**Table of effective hole mass, band gap and effective electron mass for single layers**

Listed below are the effective hole mass, band gap and effective electron mass of 12 single layers. All values were obtained from GLLB-SC calculations in GPAW 26.7.0. All crystal structures were relaxed beforehand with r2SCAN.

```
crystal     hole mass (mₑ)  band gap (eV)  electron mass (mₑ)
SbPO4                1.397          7.464                 5.4
ZnSnS2               2.160          2.992                 0.6
SiAs                 0.381          2.803                 0.2
Al8Te4Se3S           0.246          2.636                 0.5
GaInSe2              3.414          2.583                 0.2
WMoSe2S2             0.481          2.130                 0.4
WMoTeSe3             0.528          1.889                 0.4
ZnSnTe2              0.203          1.886                 0.3
Mo2TeSe2S            0.616          1.875                 0.5
GeBiSbTe4            0.547          1.472                 0.1
PtSnSe3S             0.470          1.464                 0.5
Pt2Te2SeS            0.862          1.272                 1.4
```

The data give no indication of a systematic dependence of the band gap on the effective hole mass.